## Computed mean nearest-neighbour distance and surface energy for a set of films with (110) faces that contain nitrogen

For 12 films with (110) faces that contain nitrogen, the mean nearest-neighbour distance and surface energy were calculated with SevenNet-l3i5 using SevenNet, and the results are gathered in the following table.

```
crystal	crystal structure	film	mean nearest-neighbour distance (Å)	surface energy (J/m²)
BN(110)	zinc blende	12.7 Å	1.532	2.192
AlN(110)	zinc blende	9.3 Å	1.858	2.248
GaN(110)	zinc blende	11.1 Å	1.932	1.659
CrWN2(110)	I4mm	7.8 Å	1.947	1.674
WMoN(110)	I4_1md	4.5 Å	1.989	2.307
Nb2Cr2CN(110)	P4mm	4.3 Å	2.020	2.028
TaMoN(110)	P4/nmm	10.8 Å	2.144	2.263
YSc2N3(110)	I4/mmm	4.6 Å	2.185	0.822
Zr2HfCN2(110)	I4mm	9.2 Å	2.214	1.341
In2PN(110)	Pmc2_1	10.0 Å	2.229	0.565
YScInN3(110)	I4mm	7.0 Å	2.266	0.770
YScN2(110)	P4/mmm	21.3 Å	2.317	0.841
```

Within this set, YScN2(110) has the largest mean nearest-neighbour distance, at 2.317 Å, whereas BN(110) has the smallest mean nearest-neighbour distance, at 1.532 Å. The surface energy and the mean nearest-neighbour distance tend to run in opposite directions here: a higher surface energy usually goes together with a smaller mean nearest-neighbour distance. An exception can be seen in TaMoN(110) compared with GaN(110), since TaMoN(110) has a higher surface energy (2.263 J/m² as opposed to 1.659 J/m²) but a larger mean nearest-neighbour distance (2.144 Å as opposed to 1.932 Å).